## Computed densities of states near the Fermi level of crystals that contain tantalum

What you see in the table are the densities of states near the Fermi level of 15 crystals that contain tantalum, calculated with rVV10 using VASP 6.6.1. These calculations use structures that were relaxed with a different method, r2SCAN. Unlike the other columns, the mean atomic mass is fixed by the formula alone.

| crystal | structure | mean atomic mass (u) | DOS within 0.2 eV of the Fermi level (states/eV per atom) |
|---|---|---|---|
| Sr2TaSnO6 | P4/mmm | 57.09 | 0.14 |
| Ti2Ta3C5 | C2/m | 69.86 | 0.31 |
| Ta3V2C5 | C2/m | 70.48 | 0.48 |
| Zr2TaGe2 | P4/mbm | 101.73 | 0.43 |
| Ta3W2 | Fmmm | 182.11 | 0.85 |
| Ta3Nb2C5 | C2/m | 78.87 | 0.35 |
| TaNbCo3Ru3 | P-4m2 | 94.23 | 1.11 |
| ZrTaWN3 | P3m1 | 83.01 | 0.45 |
| Ta4W | I4/m | 181.53 | 1.05 |
| TaSiC2 | R3m | 58.26 | 0.39 |
| TaIr2Mo5 | P-4m2 | 130.64 | 1.11 |
| Ta3Al2C5 | C2/m | 65.69 | 0.18 |
| TaCo3Ru3Mo | P-4m2 | 94.61 | 0.93 |
| TaNbRu2 | P4/mmm | 119.00 | 0.86 |
| TaSn2 | I4/mcm | 139.46 | 0.59 |

Roughly speaking, the crystals that have the higher density of states near the Fermi level are also the ones with the higher mean atomic mass, though there are exceptions. Not every pair fits. For TaNbCo3Ru3 the density of states near the Fermi level is 1.11 states/eV per atom and for TaSn2 it is 0.59 states/eV per atom, so TaNbCo3Ru3 is ahead there. Its mean atomic mass, however, is lower: 94.23 u for TaNbCo3Ru3, 139.46 u for TaSn2. Group the crystals into those that contain ruthenium, 3 of them, and the others. The mean density of states near the Fermi level is 0.97 states/eV per atom for the first group and 0.53 states/eV per atom for the second.